The table below gives the density, volume per atom, effective electron mass and band gap of 6 crystals that contain gallium, all calculated with PBEsol in GPAW. As is usual with PBEsol, the calculated band gaps tend to come out smaller than the measured values.

| crystal | structure | density (g/cm³) | volume per atom (Å³) | electron mass (mₑ) | band gap (eV) |
|---|---|---|---|---|---|
| AlGa4As5 | I-4 | 4.909 | 23.019 | 0.04 | 0.7 |
| Al2GaIn2As5 | Cm | 4.865 | 24.845 | 0.04 | 0.6 |
| Al2Ga2Se5S | Cm | 4.794 | 21.486 | 0.19 | 0.7 |
| Ga3InCd2S8 | C2 | 4.111 | 23.232 | 0.21 | 1.0 |
| Ga2CdS4 | I-4 | 4.032 | 22.366 | 0.21 | 2.1 |
| CsGaCl3 | Fm-3m | 3.707 | 27.681 | 0.31 | 1.2 |

The table suggests that the effective electron mass tends to be smaller in crystals whose density is higher, at least as a rule. The mean effective electron mass is 0.09 mₑ for the 3 crystals that contain aluminium and 0.24 mₑ for all the others.